### Films that contain phosphorus: surface energy and mean nearest-neighbour distance

So what's in the table: 12 films that contain phosphorus, with surface energy and mean nearest-neighbour distance for each, worked out using SevenNet-l3i5 in SevenNet.

```
crystal	crystal structure	film	surface energy (J/m²)	mean nearest-neighbour distance (Å)
Bi4PClO4(010)	C2/m	7.8 Å	0.42	2.3197
ZnPbPN(11-20)	P3m1	5.7 Å	0.44	2.1341
In3As2P(11-20)	P3m1	6.4 Å	0.48	2.6258
AlGaSbP(11-20)	R3m	8.3 Å	0.48	2.4377
AlGa4P5(100)	Imm2	3.9 Å	0.62	2.3130
Al5As3P2(11-20)	R3m	8.0 Å	0.74	2.4035
Al2GaAsP2(010)	Imm2	11.7 Å	0.94	2.3775
CaCuP(11-20)	P6_3/mmc	8.0 Å	0.97	2.4726
AlB2AsP2(11-20)	P3m1	6.7 Å	1.01	2.0479
BaFe2P2(101)	I4/mmm	10.8 Å	1.03	2.4022
TaAsP(001)	P2/m	20.0 Å	1.94	2.5153
TiMoP2(010)	Imm2	9.9 Å	2.05	2.4323
```

There's no obvious trend connecting surface energy with mean nearest-neighbour distance in these data.